Table of volume per atom and density for crystals that contain barium

The values in this table are volume per atom and density for 12 crystals that contain barium, calculated in UPET at the PET-OMat-S level.

| crystal | structure | volume per atom (Å³) | density (g/cm³) |
|---|---|---|---|
| Ba2CdB6O12 | R-3 | 12.8 | 4.0 |
| Ba10As5Br4Cl | R-3m | 39.5 | 4.4 |
| Ba3ReH7 | P6_3/mmc | 18.6 | 4.9 |
| BaCoSO | Cmcm | 20.2 | 5.0 |
| Ba4BiSb | I4mm | 45.4 | 5.4 |
| BaPtS3 | P6_3/mmc | 24.5 | 5.8 |
| BaWMoO6 | P312 | 16.2 | 5.8 |
| Ba2ZrTiO6 | Pmm2 | 14.4 | 5.9 |
| BaSc2HfO6 | P4/mmm | 13.2 | 6.3 |
| Ba2HfTiO6 | P4/mmm | 14.0 | 7.1 |
| Ba2HfMnO6 | P4/mmm | 13.9 | 7.2 |
| BaRh2As2 | I4/mmm | 21.9 | 7.5 |

The volume per atom is largest for Ba4BiSb, with 45.4 Å³, and smallest for Ba2CdB6O12, with 12.8 Å³. The density does not say much about the volume per atom here. The two do not follow any clear pattern. Keep in mind that density is just the mean atomic mass divided by the volume per atom. If the mass is in u and the volume in Å³, a factor of 1.6605 gives g/cm³. If you take only the 7 crystals that contain oxygen, their mean volume per atom is 15.0 Å³. For the others it is 30.0 Å³.